The 10 point defects in crystals that contain iridium in the table are listed with their distance to the site's neighbours and change in volume per atom. These were obtained from calculations with r2SCAN in VASP 6.6.1.

\begin{tabular}{lrrrr}
\hline
crystal & crystal structure & defect & mean distance to neighbours (Å) & change in volume (\%) \\
\hline
LuIr & CsCl type & 25\% Sc & 2.869 & -2.6 \\
V3Ir & Pm-3n & 25\% Ni & 2.631 & -1.7 \\
YIr2 & cubic Laves & 25\% Zr & 3.127 & -1.5 \\
IrSi & P2\_13 & Fe-doped, cell of 32 atoms & 2.666 & -1.2 \\
IrRu3 & P3m1 & 16.7\% Pt & 2.741 & 0.4 \\
TiIr3 & Cu3Au type & Nb-doped, cell of 32 atoms & 2.742 & 0.5 \\
Ti3IrSi4 & Pm & 12.5\% Ga & 2.635 & 0.9 \\
Pt3IrSi4 & Pm & 16.7\% Ga & 2.700 & 1.2 \\
Ti3Ir & Pm-3n & 12.5\% Cd & 2.896 & 1.5 \\
Co3IrSi4 & R3 & 25\% Ge & 2.625 & 2.9 \\
\hline
\end{tabular}

For these crystals, the distance to the site's neighbours gives no clear indication of the change in volume per atom. Highest value of change in volume per atom: Co3IrSi4 with 25% Ge, 2.9 %. Lowest value: LuIr with 25% Sc, −2.6 %.